**Elastic constant C44, Young's modulus and density of crystals of space group R3m that contain phosphorus**

UPET 0.3.1 was used with PET-OMAD-S to calculate elastic constant C44, Young's modulus and density. The calculations cover 10 crystals of space group R3m that contain phosphorus. The table below gives the results.

| crystal | C44 (GPa) | Young's modulus (GPa) | density (g/cm³) |
|---|---|---|---|
| CdRuBiP | 15 | 36 | 8.93 |
| Be2Pb2AsP3 | 26 | 84 | 5.88 |
| Ga5SbAs2P2 | 32 | 91 | 4.99 |
| Ga3B2Sb2P3 | 34 | 103 | 4.92 |
| CdSnP2 | 21 | 60 | 4.82 |
| AlIn4AsP4 | 26 | 79 | 4.57 |
| AlGa4P5 | 39 | 112 | 3.79 |
| Al4Ga3As2P5 | 37 | 106 | 3.51 |
| B2PN | 178 | 413 | 3.19 |
| Al4InP5 | 34 | 100 | 2.93 |

The elastic constant C44 ranges from 15 GPa for CdRuBiP to 178 GPa for B2PN. Crystals with a higher elastic constant C44 mostly have a higher Young's modulus as well.